**Work function, density of states near the Fermi level and mean nearest-neighbour distance for a set of films with (100) faces that contain tungsten**

We calculated work function, density of states near the Fermi level and mean nearest-neighbour distance for 9 films with (100) faces that contain tungsten. The method was PBEsol, and the program was VASP.

```
crystal,crystal structure,film,work function (eV),DOS within 0.2 eV of the Fermi level (states/eV per atom),mean nearest-neighbour distance (Å)
WSnO4(100),Cmmm,10.2 Å,5.181,0.404,1.9441
CoW2B2(100),Immm,7.9 Å,4.762,0.631,2.0547
WP(100),I4_1md,6.4 Å,4.965,0.670,2.3805
WP2(100),C2/m,11.1 Å,4.687,0.436,2.4023
HfNi4W(100),–,"8 Å, Ni at the surface",4.979,0.927,2.5012
RhW(100),Pmma,13.2 Å,4.924,0.751,2.6356
Ir3Ru2W5(100),–,"11 Å, Ru at the surface",4.868,0.822,2.6514
Ta2W(100),Fmmm,9.7 Å,4.039,1.200,2.6620
TiW3(100),C2/m,8.9 Å,4.844,0.965,2.6663
```

As a tendency, a higher density of states near the Fermi level goes with a larger mean nearest-neighbour distance. CoW2B2(100) and WP2(100) go against the tendency. The density of states near the Fermi level is higher for CoW2B2(100), at 0.631 states/eV per atom against 0.436 states/eV per atom. Its mean nearest-neighbour distance is still smaller, at 2.0547 Å against 2.4023 Å. Of all entries, Ta2W(100) has the highest density of states near the Fermi level (1.200 states/eV per atom). WSnO4(100) has the lowest (0.404 states/eV per atom).